## Mean nearest-neighbour distance and density of crystals of space group Pmm2

The following table collects mean nearest-neighbour distance and density for 9 crystals of space group Pmm2. These are calculated values, obtained with PBEsol using VASP. The column with the mean atomic mass is not calculated. Its values follow from the formula of each crystal.

<table>
<tr><th>crystal</th><th>mean atomic mass (u)</th><th>mean nearest-neighbour distance (Å)</th><th>density (g/cm³)</th></tr>
<tr><td>Al6Co2CuPt3</td><td>77.4</td><td>2.522</td><td>9.794</td></tr>
<tr><td>ZrHf3Si4</td><td>92.4</td><td>2.721</td><td>8.981</td></tr>
<tr><td>Ba2LaTlCu2O7</td><td>65.9</td><td>2.164</td><td>7.503</td></tr>
<tr><td>Ta3Nb3Pb2</td><td>154.5</td><td>2.703</td><td>13.728</td></tr>
<tr><td>Hg4TeSeS2</td><td>134.1</td><td>2.611</td><td>7.811</td></tr>
<tr><td>TiNiCu6</td><td>61.0</td><td>2.493</td><td>8.597</td></tr>
<tr><td>CdHgTeS</td><td>118.2</td><td>2.627</td><td>6.637</td></tr>
<tr><td>CoAg3</td><td>95.6</td><td>2.729</td><td>10.432</td></tr>
<tr><td>GaBSbN</td><td>54.1</td><td>1.905</td><td>5.361</td></tr>
</table>

Among the crystals in the table, Ta3Nb3Pb2 has the highest density (13.728 g/cm³), and GaBSbN has the lowest density (5.361 g/cm³). There is a tendency in the table for the mean nearest-neighbour distance to be larger where the density is higher. The tendency is not without exceptions. Compare TiNiCu6 with CdHgTeS: the density of TiNiCu6, 8.597 g/cm³, is higher than the 6.637 g/cm³ of CdHgTeS, and yet the mean nearest-neighbour distance of TiNiCu6, 2.493 Å, is smaller than that of CdHgTeS, 2.627 Å.